**Films with (11-20) faces: minimum direct gap, ionisation energy and electron affinity**

Collected here are 8 films with (11-20) faces together with their minimum direct gap, ionisation energy and electron affinity, as calculated in the unnamed plane-wave code with HSE03. The calculations use crystal structures that had already been relaxed with another method, PBEsol.

| crystal | crystal structure | film | minimum direct gap (eV) | ionisation energy (eV) | electron affinity (eV) |
|---|---|---|---|---|---|
| Li2NbBiO6(11-20) | R-3 | 7.8 Å | 2.22 | 7.96 | 5.76 |
| ScInO3(11-20) | R3c | 5.4 Å | 3.16 | 7.30 | 4.14 |
| AlBiO3(11-20) | R-3 | 10.1 Å | 3.66 | 6.58 | 3.01 |
| ScZnGaO4(11-20) | R3m | 4.9 Å | 3.83 | 6.58 | 2.77 |
| ZnCdO2(11-20) | P3m1 | 5.1 Å | 2.29 | 6.47 | 4.19 |
| AlGa4P5(11-20) | R3m | 3.9 Å | 2.67 | 6.05 | 3.60 |
| AlIn4As2P3(11-20) | R3m | 4.2 Å | 2.45 | 5.72 | 3.47 |
| ScAlGaN3(11-20) | P3m1 | 6.4 Å | 2.83 | 5.15 | 2.36 |

The electron affinity and the minimum direct gap largely run against each other: a larger electron affinity usually comes with a smaller minimum direct gap. One exception is ScInO3(11-20), which has a larger electron affinity than AlIn4As2P3(11-20) (4.14 eV against 3.47 eV) but a larger minimum direct gap (3.16 eV against 2.45 eV). AlBiO3(11-20) and ScAlGaN3(11-20) likewise break the trend: AlBiO3(11-20) has the larger electron affinity (3.01 eV against 2.36 eV), yet its minimum direct gap of 3.66 eV is larger than the 2.83 eV found for ScAlGaN3(11-20). A mean electron affinity of 2.91 eV belongs to the 3 crystals that contain gallium, and one of 4.11 eV to all the others. ScInO3(11-20) and ZnCdO2(11-20) have nearly the same electron affinity, 4.14 eV and 4.19 eV, but clearly different minimum direct gaps, 3.16 eV and 2.29 eV. Of the crystals in the table, Li2NbBiO6(11-20) has the largest electron affinity, at 5.76 eV, while ScAlGaN3(11-20) has the smallest, at 2.36 eV.